## Results for crystals of three elements: calculated minimum direct gap and volume per atom

Calculations with r2SCAN+rVV10 in VASP 6.6.1 provided the minimum direct gap and volume per atom of 9 crystals of three elements, which are presented in the following table.

```json
[
  {"crystal": "Mg2TeS", "structure": "P-4m2", "minimum direct gap (eV)": 2.2, "volume per atom (Å³)": 27.4},
  {"crystal": "BaCd2As2", "structure": "P-3m1", "minimum direct gap (eV)": 0.7, "volume per atom (Å³)": 27.3},
  {"crystal": "Ga3SbP2", "structure": "I-4m2", "minimum direct gap (eV)": 0.8, "volume per atom (Å³)": 22.7},
  {"crystal": "MgCd2S3", "structure": "Immm", "minimum direct gap (eV)": 1.2, "volume per atom (Å³)": 19.3},
  {"crystal": "Mo4TeS7", "structure": "R3m", "minimum direct gap (eV)": 1.6, "volume per atom (Å³)": 19.2},
  {"crystal": "SiSnC2", "structure": "P-6m2", "minimum direct gap (eV)": 0.9, "volume per atom (Å³)": 17.0},
  {"crystal": "KTaO3", "structure": "cubic perovskite", "minimum direct gap (eV)": 3.2, "volume per atom (Å³)": 12.7},
  {"crystal": "GaAlN2", "structure": "P-4m2", "minimum direct gap (eV)": 3.4, "volume per atom (Å³)": 10.9},
  {"crystal": "LiGaO2", "structure": "I4_1/amd", "minimum direct gap (eV)": 4.5, "volume per atom (Å³)": 8.6}
]
```

Crystals with a larger minimum direct gap tend to have a smaller volume per atom, although the trend is not without exceptions. An exception is Mg2TeS. Its minimum direct gap (2.2 eV) is larger than that of SiSnC2 (0.9 eV), yet its volume per atom, 27.4 Å³, is larger than the 17.0 Å³ of SiSnC2. Among the crystals in the table, Mg2TeS has the largest volume per atom, at 27.4 Å³, and LiGaO2 has the smallest volume per atom, at 8.6 Å³. Of the crystals in the table, 3 contain gallium. Their volume per atom averages 14.1 Å³, against 20.5 Å³ for the others.